The table lists net spin moment per atom and density of states near the Fermi level for 6 crystals that contain phosphorus, all calculated with PBE in GPAW 26.7.0. Before these runs the structures were relaxed with a different method, rev-vdW-DF2.

| crystal | net moment per atom (μB) | DOS within 0.2 eV of the Fermi level (states/eV per atom) |
|---|---|---|
| Mn2As3P2Cl3 (P31m) | 0.87 | 0.16 |
| CrPI (R3m) | 0.67 | 0.60 |
| Fe2PCl (P4mm) | 1.08 | 0.63 |
| CrPI (P-6m2) | 0.84 | 0.65 |
| MoPI (P-6m2) | 0.32 | 0.79 |
| MoPF (P-6m2) | 0.08 | 0.81 |

There is a general tendency here for a larger net spin moment per atom to go with a lower density of states near the Fermi level. The trend fails for Fe2PCl and Mn2As3P2Cl3. Although the net spin moment per atom of Fe2PCl is larger (1.08 μB, against 0.87 μB), its density of states near the Fermi level is higher, at 0.63 states/eV per atom against 0.16 states/eV per atom. MoPF has the highest density of states near the Fermi level, at 0.81 states/eV per atom. Mn2As3P2Cl3 has the lowest, at 0.16 states/eV per atom.